Shear modulus and c-axis phonon-limited resistivity at 300 K of crystals of three elements

What follows is a table of shear modulus and c-axis phonon-limited resistivity at 300 K for 10 crystals of three elements, computed with PBEsol in the unnamed plane-wave code.

```
crystal   structure  shear modulus (GPa)  c-axis phonon-limited resistivity at 300 K (μΩ cm)
Nb5C2N3       P-6m2                  189                                              118.29
Nb5MoN6       P-6m2                  194                                               81.16
Ti3MoC4      I4/mmm                  217                                               39.30
TiNbC2     I4_1/amd                  221                                               25.69
Al2W3Mo3        R32                  140                                               24.20
Ti3VC4       I4/mmm                  204                                               22.48
Mo2SiC        P-6m2                  161                                               15.08
Ta2NbMo3     P4/mmm                   91                                                5.12
TaNb2Mo3     P4/mmm                   91                                                5.12
Ta2WMo3      P4/mmm                  115                                                4.78
```

The 3 crystals that contain tantalum have a mean shear modulus of 99 GPa, the others one of 189 GPa. There is a tendency for a higher shear modulus to go with a higher c-axis phonon-limited resistivity at 300 K. It is a tendency, not a strict rule. An example that does not fit is TiNbC2, whose shear modulus of 221 GPa is higher than the 189 GPa of Nb5C2N3, while its c-axis phonon-limited resistivity at 300 K, at 25.69 μΩ cm, is lower than the 118.29 μΩ cm of Nb5C2N3.